Band gap and maximum zone-centre phonon frequency without LO shift in crystals of space group P-6m2 that contain selenium

Below are 9 crystals of space group P-6m2 that contain selenium. For each, the table gives band gap and maximum zone-centre phonon frequency without LO shift, calculated with rev-vdW-DF2 in Quantum ESPRESSO 7.5.

```
crystal     band gap (eV)  max. phonon at Γ, no LO shift (cm⁻¹)
ZrMoSe4              0.00                                318.51
In2TeSe              0.00                                202.98
WSeO                 0.00                                674.30
MoSnSe2S2            0.00                                352.78
CrWSe4               0.32                                387.08
WMo3Te6Se2           0.37                                310.40
WTeSe                0.62                                286.54
Ga2SeS               0.91                                334.81
Al2SeS               1.25                                472.00
```

Split the table in two. The 3 crystals that contain sulfur average 0.72 eV in band gap, the others 0.22 eV. In this table, band gap and maximum zone-centre phonon frequency without LO shift show no clear relation.